Crystals that contain ruthenium: maximum zone-centre phonon frequencies without LO shift

Table lists 7 crystals that contain ruthenium with maximum zone-centre phonon frequencies without LO shift, calculated with PBEsol in the unnamed plane-wave code. Mean atomic mass: taken from the formula, not computed.

```
crystal     structure  mean atomic mass (u)  max. phonon at Γ, no LO shift (cm⁻¹)
AlCoCuRu         P4mm                  62.6                                322.37
AlCuRu2       Heusler                  73.2                                339.19
TiAlCoRu        F-43m                  58.7                                341.66
Al4CoNiRu2     I4/mmm                  53.5                                374.92
Ba2CeRuO6       Fm-3m                  61.2                                713.30
Ba2LaRuO6         R-3                  61.1                                729.42
Ba2ScRuO6       Fm-3m                  51.7                                754.42
```

Crystals with a higher maximum zone-centre phonon frequency without LO shift mostly have a lower mean atomic mass. Counterexample: maximum zone-centre phonon frequency without LO shift of Ba2CeRuO6 is higher than that of TiAlCoRu (713.30 cm⁻¹, 341.66 cm⁻¹), yet the mean atomic mass of Ba2CeRuO6 is higher (61.2 u, 58.7 u). Of all entries, Ba2ScRuO6 has the highest maximum zone-centre phonon frequency without LO shift and AlCoCuRu the lowest (754.42 cm⁻¹ and 322.37 cm⁻¹).